This table lists the mean nearest-neighbour distance and elastic constant C12 of 12 crystals that contain indium. All values were calculated with SevenNet-l3i5 in SevenNet.

| crystal | structure | mean nearest-neighbour distance (Å) | C12 (GPa) |
|---|---|---|---|
| NaInO | P4/mmm | 2.2860 | 24.76 |
| In2PF | P4/nmm | 2.5674 | 41.69 |
| In3CuAg | P3m1 | 2.8059 | 60.97 |
| Na2InSn | F-43m | 3.2839 | 22.06 |
| Al5In2P7 | I-4m2 | 2.4174 | 27.33 |
| InSb | rock salt | 3.0717 | 26.91 |
| In4Ni | I4/mmm | 2.8965 | 50.80 |
| ScGa2InO6 | R3 | 1.9992 | 148.10 |
| InFeO3 | R3c | 2.0293 | 146.44 |
| InIrO4 | I4_1md | 1.9824 | 53.63 |
| AlGaIn2O4 | P-3m1 | 2.0700 | 83.98 |
| Sc2InN3 | I4/mmm | 2.2377 | 104.79 |

- Crystals with a larger mean nearest-neighbour distance tend to have a lower elastic constant C12.
- The tendency does not always hold. For In4Ni the mean nearest-neighbour distance is 2.8965 Å, for NaInO it is 2.2860 Å. The elastic constant C12 of In4Ni is 50.80 GPa, which is higher than the 24.76 GPa of NaInO.
- Also look at Sc2InN3 and InIrO4. With 2.2377 Å, Sc2InN3 has a larger mean nearest-neighbour distance than InIrO4, which has 1.9824 Å. The elastic constant C12 does not follow. It is 104.79 GPa for Sc2InN3 and 53.63 GPa for InIrO4. So the elastic constant C12 of Sc2InN3 is higher.
- The 5 crystals that contain oxygen have a mean elastic constant C12 of 91.38 GPa. For the others the mean is 47.79 GPa.
- The highest elastic constant C12 belongs to ScGa2InO6 (148.10 GPa). The lowest elastic constant C12 belongs to Na2InSn (22.06 GPa).